### Results for point defects in crystals that contain selenium: maximum gap near the Fermi level and substitution energy

I ran rev-vdW-DF2 calculations in Quantum ESPRESSO 7.5 for 14 point defects in crystals that contain selenium, and the table gives the resulting maximum gap near the Fermi level and substitution energy.

```json
[
  {"crystal": "PbSe", "crystal structure": "Cmcm", "defect": "Bi-doped, cell of 24 atoms", "max. gap near the Fermi level (eV)": 0.34, "substitution energy (eV)": 2.02},
  {"crystal": "Al8Se7S", "crystal structure": "Pm", "defect": "Sb-doped, cell of 32 atoms", "max. gap near the Fermi level (eV)": 0.87, "substitution energy (eV)": 2.62},
  {"crystal": "W2Te2SeS", "crystal structure": "P3m1", "defect": "As-doped, cell of 24 atoms", "max. gap near the Fermi level (eV)": 0.37, "substitution energy (eV)": 0.37},
  {"crystal": "Sb2Se3", "crystal structure": "Pnma", "defect": "I-doped, cell of 40 atoms", "max. gap near the Fermi level (eV)": 0.70, "substitution energy (eV)": 0.16},
  {"crystal": "WTeSe", "crystal structure": "P-6m2", "defect": "P-doped, cell of 24 atoms", "max. gap near the Fermi level (eV)": 0.38, "substitution energy (eV)": 0.94},
  {"crystal": "W4SeS7", "crystal structure": "P3m1", "defect": "Bi-doped, cell of 36 atoms", "max. gap near the Fermi level (eV)": 0.66, "substitution energy (eV)": 2.99},
  {"crystal": "Mo4Te5Se3", "crystal structure": "Pm", "defect": "S-doped, cell of 24 atoms", "max. gap near the Fermi level (eV)": 0.54, "substitution energy (eV)": -0.37},
  {"crystal": "WMoTe2Se2", "crystal structure": "P3m1", "defect": "Sb-doped, cell of 24 atoms", "max. gap near the Fermi level (eV)": 0.54, "substitution energy (eV)": 1.84},
  {"crystal": "ZrSe2", "crystal structure": "CdI2 type", "defect": "La-doped, cell of 27 atoms", "max. gap near the Fermi level (eV)": 0.31, "substitution energy (eV)": 0.28},
  {"crystal": "ZrHf3Se8", "crystal structure": "P2/m", "defect": "P-doped, cell of 24 atoms", "max. gap near the Fermi level (eV)": 0.20, "substitution energy (eV)": 1.80},
  {"crystal": "WMoSe3S", "crystal structure": "P3m1", "defect": "Te-doped, cell of 24 atoms", "max. gap near the Fermi level (eV)": 0.67, "substitution energy (eV)": 0.81},
  {"crystal": "Mo2Se3S", "crystal structure": "P3m1", "defect": "As-doped, cell of 24 atoms", "max. gap near the Fermi level (eV)": 0.59, "substitution energy (eV)": 1.36},
  {"crystal": "Ge2SnTe2Se", "crystal structure": "P3m1", "defect": "As-doped, cell of 24 atoms", "max. gap near the Fermi level (eV)": 0.27, "substitution energy (eV)": 0.86},
  {"crystal": "W2Se3S", "crystal structure": "P3m1", "defect": "P-doped, cell of 24 atoms", "max. gap near the Fermi level (eV)": 0.71, "substitution energy (eV)": 1.13}
]
```

Across these crystals, knowing the substitution energy told little about the maximum gap near the Fermi level. All defects were treated as neutral, with energies referenced to exchanging atoms with the pure elements.